# Surface energy and mean nearest-neighbour distance across films that contain zinc

I ran PET-OMat-S calculations in UPET 0.3.1 for 11 films that contain zinc. The table gives their surface energy and mean nearest-neighbour distance.

```
crystal             crystal structure    film  surface energy (J/m²)  mean nearest-neighbour distance (Å)
Mg2Zn2HgTe5(11-20)                R3m   4.5 Å                  0.180                                 2.67
ZnSe(10-10)                  wurtzite   3.4 Å                  0.217                                 2.40
ZnTe(11-20)                    P6_422  11.4 Å                  0.267                                 2.64
Mg2ZnAg(110)                  Heusler   7.0 Å                  0.699                                 2.85
LaMg2Zn2(100)                  I4/mmm   4.3 Å                  0.817                                 2.75
MgZn2N2(10-11)                  P-3m1  10.2 Å                  0.839                                 2.07
Y2ZnPt(110)                    P4/mmm   5.0 Å                  0.910                                 2.83
ZnSnN2(11-20)                     R3m   3.4 Å                  0.994                                 1.95
Mg2Zn3CdO6(10-10)                P31m  14.9 Å                  1.060                                 1.98
ZnGeN2(100)                    Pna2_1   5.4 Å                  1.344                                 1.82
MgZn3O4(010)                     Amm2  11.9 Å                  2.462                                 1.94
```

Mean nearest-neighbour distance and surface energy mostly move in opposite directions. Where the mean nearest-neighbour distance is larger, the surface energy is usually lower. Y2ZnPt(110) and ZnSe(10-10) go against this. Y2ZnPt(110) has the larger mean nearest-neighbour distance, 2.83 Å against 2.40 Å. Yet its surface energy is higher, 0.910 J/m² against 0.217 J/m².

ZnSnN2(11-20) has a mean nearest-neighbour distance of 1.95 Å and MgZn3O4(010) one of 1.94 Å, nearly the same. The surface energy is 0.994 J/m² for ZnSnN2(11-20) but 2.462 J/m² for MgZn3O4(010). Mg2ZnAg(110) comes out with the largest mean nearest-neighbour distance, 2.85 Å. At the other end is ZnGeN2(100), with 1.82 Å.